# Fermi velocity, density, density of states near the Fermi level and volume per atom for a set of crystals that contain silver

The following table gives calculated values for 18 crystals that contain silver: the Fermi velocity, density, density of states near the Fermi level and volume per atom, obtained with PBE in VASP 6.6.1.

```
crystal                mean Fermi velocity (×10⁵ m/s)  density (g/cm³)  DOS within 0.2 eV of the Fermi level (states/eV per atom)  volume per atom (Å³)
TmYAg2 (Heusler)                                 1.59              8.1                                                        2.4                24.254
CoAg2Ru (Heusler)                                2.84             10.1                                                        1.1                15.439
NiAgIr2 (P4mm)                                   2.88             15.9                                                        1.1                14.410
AgMo (Cmmm)                                      5.43             10.3                                                        0.7                16.471
CoCuAg2 (P-6m2)                                  4.48              9.5                                                        0.7                14.813
LaNiAg (P-6m2)                                   3.51              7.5                                                        0.7                22.506
InNiAgPd (P3m1)                                  4.61              9.6                                                        0.6                16.698
NiCu2Ag (R3m)                                    5.17              9.2                                                        0.6                13.246
Ga2NiAg (Amm2)                                   6.93              7.3                                                        0.4                17.289
AlCuAgPt (Pmmm)                                  6.99             11.0                                                        0.4                14.806
InAg2Sn (P4/mmm)                                10.96              8.6                                                        0.4                21.798
InAgAuSn (P3m1)                                 10.15              9.5                                                        0.4                23.491
MnAg2Sn (Heusler)                                7.03              8.6                                                        0.3                18.790
Ag3Au (R-3m)                                    13.05             12.1                                                        0.3                17.831
MnAgSi (half-Heusler)                            8.69              5.8                                                        0.2                18.072
AlCuAg (I4mm)                                   10.92              7.4                                                        0.2                14.802
GaAgAu2 (P-6m2)                                 10.73             13.4                                                        0.2                17.745
AlCuAg2 (P3m1)                                  10.32              8.0                                                        0.2                15.855
```

As a tendency, a higher density of states near the Fermi level goes with a lower Fermi velocity. A few crystals may depart from it. An exception can be seen in InAg2Sn and MnAgSi. With a density of states near the Fermi level of 0.4 states/eV per atom against 0.2 states/eV per atom, InAg2Sn has the higher density of states near the Fermi level, and still its Fermi velocity is higher: 10.96 ×10⁵ m/s against 8.69 ×10⁵ m/s for MnAgSi. No crystal in the table has a Fermi velocity above that of Ag3Au, which is 13.05 ×10⁵ m/s, and none has one below that of TmYAg2, which is 1.59 ×10⁵ m/s. The 3 crystals that contain gold have a mean Fermi velocity of 11.31 ×10⁵ m/s. For the others, the mean is 6.16 ×10⁵ m/s.

With PBE, the calculated volumes are usually slightly too large, so the densities come out slightly too low.